# Calculated density, volume per atom and formation energy for crystals that contain arsenic

Calculated density, volume per atom and formation energy for 9 crystals that contain arsenic are tabulated here. Method: r2SCAN, program: VASP. The mean atomic mass follows directly from the formula and is not a calculated value.

```
crystal	density (g/cm³)	volume per atom (Å³)	formation energy (eV/atom)	mean atomic mass (u)
Ga2InSb2As (Imm2)	5.53	28.67	-0.289	95.45
AlGa5Sb4As2 (C2)	5.24	26.75	-0.303	84.37
AlB3As2N2 (Imm2)	3.15	15.63	-0.118	29.66
In7As3P4 (R3m)	5.08	26.89	-0.374	82.31
SiSbAsO7 (P6_3)	4.06	13.78	-1.691	33.68
LiLaCdAs2 (Pmmm)	6.18	21.92	-0.878	81.62
CsLaAs (Imm2)	5.25	36.55	-0.539	115.58
Zn3As2P4 (P-43m)	4.27	20.30	0.091	52.21
Eu4As2O (I4/mmm)	7.24	25.36	-1.908	110.53
```

In most cases a higher mean atomic mass comes with a larger volume per atom. Eu4As2O and In7As3P4 run against this: Eu4As2O has the higher mean atomic mass (110.53 u against 82.31 u), yet its volume per atom is smaller, 25.36 Å³ against 26.89 Å³. Of all entries, CsLaAs has the largest volume per atom at 36.55 Å³, while SiSbAsO7 has the smallest at 13.78 Å³.